# Formation energy, band gap and mean nearest-neighbour distance of crystals of space group Fm-3m

The table lists the formation energy, band gap and mean nearest-neighbour distance of 12 crystals of space group Fm-3m, all calculated with LDA in Quantum ESPRESSO 7.5. Some of these crystals exist only on paper, and calculations of this kind do not show whether all of them can be made.

| crystal | formation energy (eV/atom) | band gap (eV) | mean nearest-neighbour distance (Å) |
|---|---|---|---|
| AlRe3 | 0.016 | 0.0 | 2.634 |
| Nb3Al | -0.065 | 0.0 | 2.790 |
| Cs2TeCl6 | -1.534 | 2.3 | 2.768 |
| La2TiFeS6 | -1.567 | 0.0 | 2.397 |
| HfTiGe2O6 | -2.390 | 1.7 | 2.089 |
| Ba2ZnMoO6 | -2.724 | 2.2 | 2.112 |
| Ba2TaBiO6 | -2.868 | 2.6 | 2.202 |
| La2GaBO6 | -2.879 | 3.3 | 1.926 |
| K2TaNbO6 | -2.990 | 1.8 | 2.141 |
| La2TiRuO6 | -3.091 | 0.2 | 2.079 |
| Cs2NaScF6 | -3.546 | 7.1 | 2.238 |
| BaSrZr2O6 | -3.635 | 3.2 | 2.234 |

Of all entries, AlRe3 shows the highest formation energy (0.016 eV/atom), while BaSrZr2O6 shows the lowest (-3.635 eV/atom). A higher formation energy usually goes with a smaller band gap, although the trend is not strict.

One exception involves Cs2TeCl6 and La2TiRuO6. Although Cs2TeCl6 has the higher formation energy, with -1.534 eV/atom against -3.091 eV/atom, its band gap of 2.3 eV is larger than that of La2TiRuO6, 0.2 eV. The 7 crystals that contain oxygen have a mean formation energy of -2.940 eV/atom, the others one of -1.339 eV/atom.